## Effective electron mass and density of crystals of four elements

Below are 14 crystals of four elements. The columns give their effective electron mass and density. These values come from LDA calculations in VASP 6.6.1.

```
crystal             electron mass (mₑ)  density (g/cm³)
Mg4CdNiO6 (P2/m)                 2.098            5.261
MgWPb2O6 (Fm-3m)                 0.914            9.758
La2ScAlO6 (C2/m)                 0.890            6.370
MgZnC2N4 (P2/m)                  0.603            3.429
BaSrZr2O6 (Amm2)                 0.533            5.919
LaLu2YO6 (P-3m1)                 0.430            7.582
Sr2HfSnO6 (I4/m)                 0.393            7.259
TaPb2BiO6 (I4/m)                 0.376           10.324
ScGa2InO6 (P-6m2)                0.375            5.977
K4IBrCl2 (P2/c)                  0.365            2.818
ZrTiGe2O6 (P4/mmm)               0.257            5.127
ZnCdSb3I (Cc)                    0.215            6.284
MgZn2CdO4 (I4/mmm)               0.204            6.655
Al2GaInS6 (R3)                   0.160            3.967
```

The density and the effective electron mass seem unrelated in this set. Among the crystals here, 10 contain oxygen. For these, the density averages 7.023 g/cm³. For all others it averages 4.125 g/cm³.